Here you will find 12 point defects in crystals that contain tellurium, each with its change in volume per atom and substitution energy. None of these values are measured. They come from rVV10 calculations run in the unnamed code.

| crystal | crystal structure | defect | change in volume (%) | substitution energy (eV) |
|---|---|---|---|---|
| Hf2TeSeS2 | P3m1 | Bi-doped, cell of 24 atoms | -0.23 | 1.309 |
| W2Mo2Te7Se | Pm | Sb-doped, cell of 24 atoms | -1.27 | 0.736 |
| GeSb2Te4 | R3m | Tl-doped, cell of 28 atoms | 1.12 | 0.109 |
| VWTe2Se2 | P-6m2 | I-doped, cell of 24 atoms | 0.04 | -0.451 |
| In2Te3 | R-3m | Ca-doped, cell of 35 atoms | 0.51 | -1.878 |
| Bi3SbTe5Se | R3m | As-doped, cell of 40 atoms | -0.65 | 1.068 |
| Sb2Te3 | R-3m | Mn-doped, cell of 35 atoms | -1.69 | 0.430 |
| WMoTe2S2 | P-6m2 | Cr-doped, −1.6% biaxial strain in the (0001) plane, cell of 24 atoms | -0.53 | 0.913 |
| SiTe2 | CdI2 type | Mn-doped, cell of 27 atoms | -0.67 | -0.972 |
| Mo2Te3S | P3m1 | Bi-doped, cell of 24 atoms | 0.45 | 0.854 |
| GeBi2Te4 | R-3m | Ti-doped, cell of 28 atoms | -1.49 | -0.443 |
| GeBiTe3 | P-31m | Se-doped, cell of 30 atoms | -0.73 | -0.250 |

The largest change in volume per atom here is that of Tl-doped GeSb2Te4, 1.12 %, and the smallest is that of Mn-doped Sb2Te3, -1.69 %. Sorting by substitution energy does not put the crystals in any recognisable order of change in volume per atom. A nearly equal substitution energy does not mean a similar change in volume per atom. I-doped VWTe2Se2 has -0.451 eV and 0.04 %, Ti-doped GeBi2Te4 has -0.443 eV and -1.49 %.

Keep in mind that the defects are neutral and that their energies refer to exchange of atoms with the pure elements.